**Formation energy and density of states near the Fermi level of crystals of space group I4mm**

Here are 10 crystals of space group I4mm. The formation energy and density of states near the Fermi level in each row come from PBE calculations run in SIESTA 5.4.2.

```
crystal     formation energy (eV/atom)  DOS within 0.2 eV of the Fermi level (states/eV per atom)
Ni4SiGe3                        -0.216                                                       0.32
NbCrWSi6                        -0.365                                                       0.24
Pd4SiGe3                        -0.377                                                       0.27
Ta2NbSiC2                       -0.372                                                       0.28
LaAl3Au                         -0.650                                                       0.26
SrGaNi2Si                       -0.480                                                       0.62
HfTaNbC3                        -0.795                                                       0.32
Pt4SiGe3                        -0.385                                                       0.17
Cu2AgAuSn2                       0.016                                                       0.33
CaFe2AsP                        -0.637                                                       0.46
```

No clear link between the formation energy and the density of states near the Fermi level shows up in these rows. Swapping one element for the next one down its group lowers the formation energy each time: Ni4SiGe3 -0.216 eV/atom, Pd4SiGe3 -0.377 eV/atom, Pt4SiGe3 -0.385 eV/atom.